Silicon vacancies: defect formation energy and density of states near the Fermi level

Here we collect calculated values of the defect formation energy and density of states near the Fermi level for 14 silicon vacancies. Every value comes from PBEsol calculations run in VASP 6.6.1.

| crystal | crystal structure | defect | defect formation energy (eV) | DOS within 0.4 eV of the Fermi level (states/eV per atom) |
|---|---|---|---|---|
| HgPt10Si2Pb | Pmmm | Si vacancy, cell of 27 atoms | 4.494 | 0.634 |
| Zr2TaCo2Si3 | Cmc2_1 | Si vacancy (site 3 of 3), cell of 47 atoms | 4.423 | 0.705 |
| HfTaSi | Pnma | Si vacancy, cell of 23 atoms | 4.270 | 0.594 |
| MnNi2Si | Heusler | Si vacancy, cell of 31 atoms | 3.038 | 0.689 |
| ZrHfSi2 | Pmn2_1 | Si vacancy (next to 4 Hf, 2 Si and 3 Zr), cell of 31 atoms | 2.994 | 0.424 |
| HfTi3Si4 | Pm | Si vacancy (site 1 of 4), cell of 31 atoms | 2.991 | 0.517 |
| Si9C | R3m | Si vacancy (site 6 of 9), cell of 39 atoms | 2.764 | 0.169 |
| TiTaSi4 | F222 | Si vacancy (10-fold site), cell of 35 atoms | 2.532 | 0.333 |
| NbW2Si6 | C222 | Si vacancy (next to 3 Nb, 5 Si and 2 W), cell of 35 atoms | 2.002 | 0.337 |
| Sr5Si3 | I4/mcm | Si vacancy (9-fold site), cell of 31 atoms | 1.612 | 0.456 |
| CoNi3Si8 | Cmmm | Si vacancy (next to 4 Ni), cell of 23 atoms | 1.540 | 0.263 |
| TiPdSi2 | Pmc2_1 | Si vacancy (next to 3 Pd, 2 Si and 4 Ti), cell of 31 atoms | 1.163 | 0.556 |
| BaSrSi4 | P2/m | Si vacancy (site 1 of 2), cell of 23 atoms | 0.966 | 0.382 |
| Si3Sn2 | R3m | Si vacancy (site 1 of 6), cell of 29 atoms | −0.677 | 0.224 |

The density of states near the Fermi level and the defect formation energy tend to rise together: a higher density of states near the Fermi level mostly goes with a higher defect formation energy. Compare the Si vacancy in TiPdSi2 with the Si vacancy in Si9C. The density of states near the Fermi level is 0.556 states/eV per atom for the Si vacancy in TiPdSi2 and 0.169 states/eV per atom for the Si vacancy in Si9C, so the Si vacancy in TiPdSi2 has the higher density of states near the Fermi level, but its defect formation energy is lower: 1.163 eV against 2.764 eV. Of the crystals in the table, 3 contain tantalum. Their defect formation energy averages 3.742 eV, against 2.081 eV for the others.

Defect energies are for neutral defects, with atoms exchanged with the pure elements.